## Crystals of space group C2, computed band gaps

For 13 crystals of space group C2, the band gaps were calculated in CP2K 2026.2 with LDA. The results are tabulated here. Geometries come from an earlier relaxation with PBE. The column of mean atomic mass comes from the chemical formula alone.

```
crystal      mean atomic mass (u)  band gap (eV)
Sc4AlInN6                   33.81           0.96
Zr2Si3Ge                    56.56           0.00
Si2GeSnO8                   31.29           3.16
SiO2                        20.03           6.72
YScSi2O7                    27.46           4.46
Na4ZrCO6                    24.27           3.24
ZrSiO4                      30.55           4.85
Sc4Se2SO3                   41.78           0.68
Al3Ga2InSb6                 88.81           0.25
GaAlAs2                     61.64           0.73
SiGeO4                      27.45           4.14
SnSiO4                      35.13           2.69
Sc4AlGaN6                   30.05           0.66
```

In most cases, the band gap is smaller where the mean atomic mass is higher. One case against the trend: for SnSiO4 the mean atomic mass is 35.13 u and the band gap is 2.69 eV, for Sc4AlGaN6 the mean atomic mass is 30.05 u and the band gap is 0.66 eV. The higher mean atomic mass here comes with the larger band gap.

Zr2Si3Ge sits at the bottom in band gap with 0.00 eV. SiO2 sits at the top with 6.72 eV. Although ZrSiO4 and Sc4AlGaN6 are close in mean atomic mass (30.55 u and 30.05 u), the band gap of ZrSiO4 is 4.85 eV and that of Sc4AlGaN6 is 0.66 eV.

Calculations of this kind say nothing about synthesis. Some of the crystals listed exist only on paper.